Listed below are 17 crystals of space group Cm that contain oxygen with their density, mean nearest-neighbour distance and maximum zone-centre phonon frequency without LO shift, all calculated with SevenNet-0 in SevenNet.

```
crystal	density (g/cm³)	mean nearest-neighbour distance (Å)	max. phonon at Γ, no LO shift (cm⁻¹)
ZrHfNb2O8	5.9	2.0275	673.44
NaCo5O3F5	4.5	1.9960	513.10
In3Cu5O4	6.3	1.9480	659.48
In2SiGeO7	5.2	1.7723	1032.77
Mg3In2GeO8	4.9	1.9709	729.24
Al2SiGeO7	3.7	1.7136	1082.06
AlGa2BiO6	6.3	1.9261	664.48
MgZn2CdO4	5.1	2.0247	523.61
Ba3ZrAl2O8	5.8	2.0748	717.75
Sc3InO6	4.5	2.0580	635.03
Zn3CdO4	5.7	2.0271	509.35
Ga2SiGeO7	4.6	1.7238	1007.87
ZnAl4CdO8	4.7	1.9236	728.80
HfSi2GeO8	5.5	1.7940	935.28
FeSnBi2O6	7.7	2.0650	597.29
ZrHfGe2O8	5.6	1.8565	886.62
Mg3Zn2CdO6	4.4	2.0117	557.89
```

Al2SiGeO7 has the highest maximum zone-centre phonon frequency without LO shift in the table, at 1082.06 cm⁻¹, and Zn3CdO4 the lowest, at 509.35 cm⁻¹. Maximum zone-centre phonon frequency without LO shift and mean nearest-neighbour distance tend to move in opposite directions here: where the maximum zone-centre phonon frequency without LO shift is higher, the mean nearest-neighbour distance is usually smaller. Consider Ba3ZrAl2O8 and NaCo5O3F5. Although the maximum zone-centre phonon frequency without LO shift of Ba3ZrAl2O8 is higher (717.75 cm⁻¹ against 513.10 cm⁻¹), its mean nearest-neighbour distance is larger: 2.0748 Å against 1.9960 Å. Crystals that contain silicon, 4 in all, reach a mean maximum zone-centre phonon frequency without LO shift of 1014.50 cm⁻¹. The remaining ones come to 645.85 cm⁻¹. For Al2SiGeO7 1082.06 cm⁻¹, Ga2SiGeO7 1007.87 cm⁻¹, In2SiGeO7 1032.77 cm⁻¹, where one element moves down its group, the maximum zone-centre phonon frequency without LO shift does not move consistently one way.